## Table of densities of states near the Fermi level for crystals that contain selenium

The values in the following table are the densities of states near the Fermi level of 11 crystals that contain selenium. I obtained them from LDA calculations carried out in GPAW 26.7.0. The structures used here had been relaxed beforehand with rVV10, not with the method of the calculations themselves. The column of mean atomic mass needs no calculation, since the formula fixes it.

| crystal | structure | mean atomic mass (u) | DOS within 0.2 eV of the Fermi level (states/eV per atom) |
|---|---|---|---|
| HfPtTe2Se2 | P2/m | 131.12 | 0.27 |
| NbSnTeSe3 | P3m1 | 96.02 | 0.65 |
| MgGeSe2 | P-6m2 | 63.72 | 0.38 |
| TaReTeSe3 | P3m1 | 121.95 | 0.79 |
| NbReTeSe3 | P3m1 | 107.27 | 0.87 |
| Mn2SbPSe6 | R3 | 73.64 | 0.39 |
| NbWTeSe3 | P3m1 | 106.88 | 0.59 |
| CdGeSe2 | P-6m2 | 85.75 | 0.45 |
| NbMoTeSe3 | P3m1 | 92.23 | 0.58 |
| Fe2P2Se3S3 | Cm | 50.67 | 0.70 |
| HgGeSe2 | P-6m2 | 107.79 | 0.30 |

In this table the mean atomic mass and the density of states near the Fermi level show no clear relation. Taking only the 3 crystals that contain germanium, I get a mean density of states near the Fermi level of 0.38 states/eV per atom. For the rest the mean is 0.60 states/eV per atom. The density of states near the Fermi level ranges from 0.27 states/eV per atom for HfPtTe2Se2 to 0.87 states/eV per atom for NbReTeSe3.